## Table of formation energy, density and mean nearest-neighbour distance for crystals of four elements

Here are 9 crystals of four elements with their formation energy, density and mean nearest-neighbour distance, calculated with PBE using SIESTA 5.4.2. The average atomic mass column needs no calculation beyond the formula itself.

| crystal | structure | formation energy (eV/atom) | mean atomic mass (u) | density (g/cm³) | mean nearest-neighbour distance (Å) |
|---|---|---|---|---|---|
| InGaZnO4 | Imma | -1.63 | 44.8 | 6.117 | 2.0565 |
| Sc4Se2SO3 | C2 | -2.52 | 41.8 | 4.077 | 2.2669 |
| Ta2InCuO6 | R32 | -2.02 | 63.6 | 8.442 | 2.1001 |
| GaInSbAs | Cm | -0.19 | 95.3 | 5.224 | 2.6173 |
| MgInTe2I | P2/m | -0.53 | 104.2 | 5.066 | 2.9152 |
| HfMoH2O6 | R-3 | -1.87 | 37.2 | 6.720 | 1.5708 |
| ZrSiGeO6 | P2 | -2.39 | 32.0 | 2.842 | 1.7204 |
| NaLiSn4O6 | P-3m1 | -1.28 | 50.1 | 5.266 | 2.2820 |
| FeNi5PdRe | P4/mmm | 0.02 | 80.2 | 10.998 | 2.5390 |

In terms of mean nearest-neighbour distance, the range runs from 1.5708 Å for HfMoH2O6 up to 2.9152 Å for MgInTe2I. Crystals with a larger mean nearest-neighbour distance mostly have a higher mean atomic mass as well, though not in every case. Sc4Se2SO3 doesn't follow this. Its mean nearest-neighbour distance is larger than that of InGaZnO4 (2.2669 Å against 2.0565 Å), yet its mean atomic mass, 41.8 u, is lower than the 44.8 u of InGaZnO4.